# Computed change in volume per atom and distance to the site's neighbours in a set of point defects in crystals that contain oxygen

The table below lists change in volume per atom and distance to the site's neighbours for 10 point defects in crystals that contain oxygen, calculated with MACE-MPA-0 in MACE 0.3.16.

| crystal | crystal structure | defect | change in volume (%) | mean distance to neighbours (Å) |
|---|---|---|---|---|
| TaNbO5 | Immm | Hf-doped, cell of 28 atoms | 1.11 | 2.049 |
| ScGaO3 | C2/m | 16.7% N | 0.83 | 2.041 |
| IrRu3O8 | Pmmm | 12.5% N | −0.26 | 1.955 |
| LaAlO3 | R-3c | 25% Ni | 2.42 | 2.017 |
| TlW6O18 | P6mm | Nb-doped, cell of 25 atoms | 0.78 | 1.997 |
| RhAgO2 | R-3m | 14.3% Mn | −0.04 | 2.003 |
| Ti3WO8 | Cmmm | Bi-doped, cell of 24 atoms | 6.61 | 2.306 |
| BaPbO3 | I4/mcm | 16.7% F | 5.96 | 2.435 |
| Ba3Ta2CdO9 | P-3m1 | Nb-doped, cell of 30 atoms | 0.24 | 2.040 |
| LiNbO3 | R3c | Ga-doped, cell of 40 atoms | −0.27 | 2.010 |

Of all entries, Bi-doped Ti3WO8 has the largest change in volume per atom (6.61 %) and Ga-doped LiNbO3 the smallest (−0.27 %). The data show that a larger change in volume per atom is usually found alongside a larger distance to the site's neighbours.

One departure from this concerns ScGaO3 with 16.7% N and LaAlO3 with 25% Ni. Although the distance to the site's neighbours of ScGaO3 with 16.7% N is larger, at 2.041 Å against 2.017 Å, its change in volume per atom is smaller, at 0.83 % against 2.42 %. A further exception concerns Ga-doped LiNbO3 and Nb-doped TlW6O18. Ga-doped LiNbO3 has the larger distance to the site's neighbours of the two (2.010 Å against 1.997 Å), yet its change in volume per atom is smaller than that of Nb-doped TlW6O18 (−0.27 % against 0.78 %).